# Calculated electron affinity, ionisation energy and minimum direct gap of films with (001) faces

The table covers 10 films with (001) faces. Its columns give the electron affinity, ionisation energy and minimum direct gap. Every value comes from a calculation with HSE06 in VASP 6.6.1. All structures had first been relaxed with r2SCAN.

```
crystal      crystal structure    film  electron affinity (eV)  ionisation energy (eV)  minimum direct gap (eV)
ThGeO4(001)             I4_1/a   5.7 Å                   2.326                   7.696                    5.370
ScNbO4(001)               P2/c   7.6 Å                   3.226                   7.500                    4.274
GeO2(001)             P4_12_12   5.4 Å                   5.279                   9.225                    3.945
CaC2(001)               I4/mmm   6.3 Å                   3.255                   6.826                    3.784
RuS2(001)                 Pa-3   8.4 Å                   3.745                   5.680                    1.962
SnSe(001)            rock salt   6.0 Å                   3.099                   4.565                    1.466
NaSb(001)               P2_1/c  16.4 Å                   2.512                   3.820                    1.384
PbSe(001)            rock salt   9.4 Å                   3.549                   4.848                    1.299
GaAs(001)                 Pa-3  10.4 Å                   3.913                   5.140                    1.227
PtSbAs(001)              P2_13   6.2 Å                   4.515                   5.149                    0.686
```

- For ThGeO4(001), the minimum direct gap is 5.370 eV. No other crystal here reaches that. At the other end stands PtSbAs(001), with 0.686 eV.
- The ionisation energy tends to follow the minimum direct gap. It is mostly higher where the minimum direct gap is larger.
- SnSe(001) and PtSbAs(001) break the tendency. With 1.466 eV, the minimum direct gap of SnSe(001) is larger than the 0.686 eV of PtSbAs(001). Its ionisation energy, 4.565 eV, is lower than the 5.149 eV of PtSbAs(001).
- Another counterexample is NaSb(001) compared with GaAs(001). NaSb(001) has the larger minimum direct gap (1.384 eV vs. 1.227 eV). Its ionisation energy is lower (3.820 eV vs. 5.140 eV).